### Computed values of density and mean nearest-neighbour distance for crystals with the rock-salt structure

For 9 crystals with the rock-salt structure, the density and mean nearest-neighbour distance were obtained from rev-vdW-DF2 calculations carried out with VASP, and the results are collected in the following table. Unlike the other columns, the mean atomic mass is determined by the formula alone and was not calculated.

```
crystal  density (g/cm³)  mean nearest-neighbour distance (Å)  mean atomic mass (u)
CO                 2.984                                 1.98                  14.0
CaO                3.390                                 2.39                  28.0
MgO                3.558                                 2.11                  20.2
ZnS                4.939                                 2.54                  48.7
SrO                4.996                                 2.58                  51.8
SnS                5.103                                 2.91                  75.4
CdS                5.882                                 2.73                  72.2
BaO                6.031                                 2.76                  76.7
TaSi              10.255                                 2.57                 104.5
```

A higher mean atomic mass is usually accompanied by a larger mean nearest-neighbour distance in this table. Not every crystal fits. TaSi has a higher mean atomic mass than SnS (104.5 u against 75.4 u), but a smaller mean nearest-neighbour distance (2.57 Å against 2.91 Å). Along the series MgO 2.11 Å, CaO 2.39 Å, SrO 2.58 Å, BaO 2.76 Å, which differ only in one element from the same group, the mean nearest-neighbour distance becomes larger at each step.